Here we give the band gaps of 9 crystals of space group I4_1md that contain oxygen. The values come from HSE06@PBE calculations in GPAW. The atomic positions and cells had been relaxed with r2SCAN before these runs. The mean atomic mass is not a calculated result. It follows from the formula.

| crystal | band gap (eV) | mean atomic mass (u) |
|---|---|---|
| NaBiSO | 0.8 | 70.01 |
| HfSnO4 | 4.1 | 60.20 |
| TaRhO4 | 2.7 | 57.98 |
| TaAlO4 | 4.6 | 45.32 |
| HfSiO4 | 5.3 | 45.10 |
| NbRhO4 | 2.6 | 43.30 |
| SnSiO4 | 4.4 | 35.13 |
| SiGeO4 | 5.1 | 27.45 |
| SiCO4 | 7.1 | 17.35 |

The band gap ranges from 0.8 eV for NaBiSO to 7.1 eV for SiCO4. The table shows a trend. When the band gap is larger, the mean atomic mass is mostly lower. Compare HfSnO4 and NbRhO4: band gap 4.1 eV and 2.6 eV, mean atomic mass 60.20 u and 43.30 u. Here the crystal with the larger band gap has the higher mean atomic mass, against the trend. The same happens with HfSiO4 and SnSiO4. Here HfSiO4 has the larger band gap (5.3 eV, while SnSiO4 has 4.4 eV). Still, HfSiO4 has the higher mean atomic mass: 45.10 u against 35.13 u. The mean band gap is 5.5 eV for the 4 crystals that contain silicon, and 3.0 eV for the rest.